Defect formation energy, maximum shift of a host atom and maximum atomic spin moment of point defects in crystals that contain sulfur

For 9 point defects in crystals that contain sulfur, the defect formation energy, maximum shift of a host atom and maximum atomic spin moment shown below come from calculations with rev-vdW-DF2, run in VASP.

| crystal | crystal structure | defect | defect formation energy (eV) | max. shift of a host atom (Å) | max. spin moment of an atom (μB) |
|---|---|---|---|---|---|
| WMoS4 | P-6m2 | Mo-on-S antisite (next to 3 Mo), cell of 24 atoms | 5.261 | 0.066 | 1.656 |
| WMoSe2S2 | P3m1 | W-on-Se antisite (next to 3 Mo), cell of 24 atoms | 5.740 | 0.067 | 1.158 |
| WMoTeS3 | P3m1 | Mo-on-S antisite (site 3 of 3), cell of 24 atoms | 5.653 | 0.068 | 1.572 |
| MoSeS | P-6m2 | Mo-on-Se antisite, cell of 24 atoms | 4.731 | 0.071 | 1.480 |
| Mo2TeSeS2 | P3m1 | Mo-on-Se antisite (site 2 of 2), cell of 36 atoms | 4.554 | 0.119 | 1.544 |
| NbReW2S8 | Pmm2 | Re-on-S antisite (site 3 of 4), cell of 24 atoms | 5.621 | 0.204 | 0.694 |
| VMoSe2S2 | P-6m2 | Mo-on-S antisite, cell of 24 atoms | 4.595 | 0.304 | 0.001 |
| GaBS2 | P-6m2 | B vacancy, cell of 31 atoms | 2.588 | 0.472 | 0.217 |
| NiPS3 | C2/m | S-on-Ni antisite, cell of 30 atoms | 2.727 | 0.582 | 1.068 |

As a rule, the defect formation energy falls as the maximum shift of a host atom rises in this table. Not every pair fits. With a maximum shift of a host atom of 0.068 Å, the Mo-on-S antisite in WMoTeS3 is ahead of the Mo-on-S antisite in WMoS4 at 0.066 Å, but its defect formation energy of 5.653 eV is higher than the 5.261 eV of the Mo-on-S antisite in WMoS4.

The defects are taken as neutral, with energies for atoms exchanged with the pure elements.